Calculations with PET-OMat-S in UPET were carried out for 10 crystals of two elements. The table lists the resulting mean nearest-neighbour distance, formation energy and density. Unlike the other columns, the mean atomic mass came directly from the composition.

| crystal | mean atomic mass (u) | mean nearest-neighbour distance (Å) | formation energy (eV/atom) | density (g/cm³) |
|---|---|---|---|---|
| Ge3C2 (Imm2) | 48.4 | 2.0502 | 0.47 | 5.75 |
| Si7Ge (Cmm2) | 33.7 | 2.3660 | 0.10 | 2.55 |
| SiGe (R3m) | 50.4 | 2.4059 | 0.02 | 3.81 |
| Mn2Al (I4/mmm) | 45.6 | 2.4128 | −0.30 | 6.59 |
| Mn5Si2 (R-3m) | 47.3 | 2.4141 | −0.32 | 7.14 |
| Ga4Ni (I4/mmm) | 67.5 | 2.4560 | −0.15 | 6.43 |
| Al3Cu (P6_3/mmc) | 36.1 | 2.7089 | 0.01 | 3.94 |
| Mg3Sb2 (Pn-3m) | 63.3 | 2.8923 | −0.24 | 3.53 |
| SmCd (CsCl type) | 131.4 | 3.3046 | −0.34 | 7.85 |
| SmY (P4/mmm) | 119.6 | 3.5956 | 0.01 | 6.02 |

Of all entries, SmCd had the highest density (7.85 g/cm³) and Si7Ge the lowest (2.55 g/cm³). As a rule, where the formation energy was higher, the density was lower. Against the tendency, Ge3C2 shows a higher formation energy than Mg3Sb2 (0.47 eV/atom vs. −0.24 eV/atom), while its density is higher (5.75 g/cm³ vs. 3.53 g/cm³).